Data brief on crystals of two elements: mean nearest-neighbour distance and density

I ran r2SCAN-L calculations in VASP 6.6.1 on 9 crystals of two elements, and the table below collects their mean nearest-neighbour distance and density. The mean atomic mass needs no calculation. It is fixed by the formula.

| crystal | structure | mean nearest-neighbour distance (Å) | density (g/cm³) | mean atomic mass (u) |
|---|---|---|---|---|
| Si7C | C2/m | 2.1634 | 2.3 | 26.1 |
| Cr2B | I4/mcm | 2.1635 | 6.9 | 38.3 |
| NbN | NiAs type | 2.2154 | 8.3 | 53.5 |
| BSb | wurtzite | 2.2697 | 6.1 | 66.3 |
| PtGe2 | Pnnm | 2.5258 | 10.4 | 113.4 |
| ZrSi2 | Cmcm | 2.5688 | 4.9 | 49.1 |
| NbAs | I4_1md | 2.6333 | 7.8 | 83.9 |
| In2Ag | P4/mmm | 2.9331 | 7.9 | 112.5 |
| Ag3Sn | P6_3/mmc | 2.9784 | 9.5 | 110.6 |

Where the mean nearest-neighbour distance is larger, the mean atomic mass is usually higher too. ZrSi2 and BSb do not fit the tendency. With 2.5688 Å against 2.2697 Å, ZrSi2 has the larger mean nearest-neighbour distance, while its mean atomic mass of 49.1 u is lower than the 66.3 u of BSb. I find the largest mean nearest-neighbour distance for Ag3Sn (2.9784 Å) and the smallest for Si7C (2.1634 Å).